Crystals of space group C222 that contain oxygen: calculated mean nearest-neighbour distance and band gap

For 10 crystals of space group C222 that contain oxygen, the mean nearest-neighbour distance and band gap were calculated with PBEsol using the unnamed plane-wave code, and the results are collected in the table.

```
crystal     mean nearest-neighbour distance (Å)  band gap (eV)
HfSi2O6                                   1.656           4.96
ZrHfSi2O8                                 1.830           3.66
Si4GeSnO12                                1.641           3.62
ZrHfGe2O8                                 1.930           3.03
ZrHf2TiO8                                 2.003           3.00
TiSn3O8                                   2.000           2.61
Ti3SnO8                                   1.936           2.42
Sn9Pb3O16                                 2.136           0.29
TiNbGe2O8                                 1.914           0.00
HfTiNb2O8                                 2.003           0.00
```

Crystals with a larger mean nearest-neighbour distance mostly had a smaller band gap. Comparing ZrHf2TiO8 with TiNbGe2O8 went against the tendency: the mean nearest-neighbour distance of ZrHf2TiO8 was larger (2.003 Å against 1.914 Å), yet its band gap was larger (3.00 eV against 0.00 eV).